The table lists the maximum zone-centre phonon frequency without LO shift and effective electron mass of 8 crystals that contain selenium, all calculated with PBEsol in VASP.

| crystal | structure | max. phonon at Γ, no LO shift (cm⁻¹) | electron mass (mₑ) |
|---|---|---|---|
| Al2Se3 | R3 | 455.2 | 0.18 |
| Na3VSe4 | I-43m | 342.6 | 0.62 |
| Zn3Hg2SeS4 | R3m | 333.1 | 0.07 |
| Zn2Cd4Se3S3 | P3m1 | 301.9 | 0.09 |
| Cs2HgSe2 | Pbam | 255.9 | 0.41 |
| Zn3CdSe4 | Amm2 | 227.9 | 0.08 |
| Zn3CdHgSe5 | Imm2 | 227.2 | 0.05 |
| Cd4Te3Se | P-4m2 | 170.7 | 0.05 |

Of all entries, Al2Se3 shows the highest maximum zone-centre phonon frequency without LO shift and Cd4Te3Se the lowest maximum zone-centre phonon frequency without LO shift. The effective electron mass and the maximum zone-centre phonon frequency without LO shift tend to rise together: a larger effective electron mass usually comes with a higher maximum zone-centre phonon frequency without LO shift. The tendency does not hold for Cs2HgSe2 and Zn3Hg2SeS4. The effective electron mass of Cs2HgSe2 is larger (0.41 mₑ against 0.07 mₑ), but its maximum zone-centre phonon frequency without LO shift is lower (255.9 cm⁻¹ against 333.1 cm⁻¹). Averaged over the 4 crystals that contain cadmium, the maximum zone-centre phonon frequency without LO shift is 231.9 cm⁻¹. For the remaining crystals it is 346.7 cm⁻¹.